## Calculated minimum optical phonon frequency and mean nearest-neighbour distance of crystals of space group P-4m2

The values in the table are not measured but calculated: minimum optical phonon frequency and mean nearest-neighbour distance for 12 crystals of space group P-4m2, obtained with PBEsol in Quantum ESPRESSO.

| crystal | min. optical phonon at Γ (cm⁻¹) | mean nearest-neighbour distance (Å) |
|---|---|---|
| ScAl5N6 | 122.7 | 1.919 |
| AlGaIn2N4 | 96.2 | 1.993 |
| Si3Sn | 92.8 | 2.431 |
| KNaZrN2 | 74.9 | 2.331 |
| AlGaIn2P4 | 61.7 | 2.417 |
| Mn2TeSe | 51.0 | 2.566 |
| AlGaIn2As4 | 48.9 | 2.512 |
| RbCaInP2 | 46.8 | 2.851 |
| MgCdTe2 | 40.8 | 2.793 |
| AlGaIn2Sb4 | 38.2 | 2.707 |
| CdHgS2 | 32.8 | 2.532 |
| AlSb3P4 | -47.5 | 2.536 |

If we order the crystals by mean nearest-neighbour distance, the minimum optical phonon frequency mostly falls along the list. A case that runs against it is RbCaInP2, whose mean nearest-neighbour distance of 2.851 Å exceeds the 2.536 Å of AlSb3P4, while its minimum optical phonon frequency of 46.8 cm⁻¹ is higher than the value for AlSb3P4, -47.5 cm⁻¹. In this set, no crystal has a minimum optical phonon frequency above that of ScAl5N6 (122.7 cm⁻¹), and none has one below that of AlSb3P4 (-47.5 cm⁻¹). Look at the phonon frequencies listed in the table. Any value printed with a minus sign is really an imaginary frequency, and its presence means the structure is not stable in the form given. The calculations say nothing about whether each of these crystals can be made. Some of them exist only on paper so far.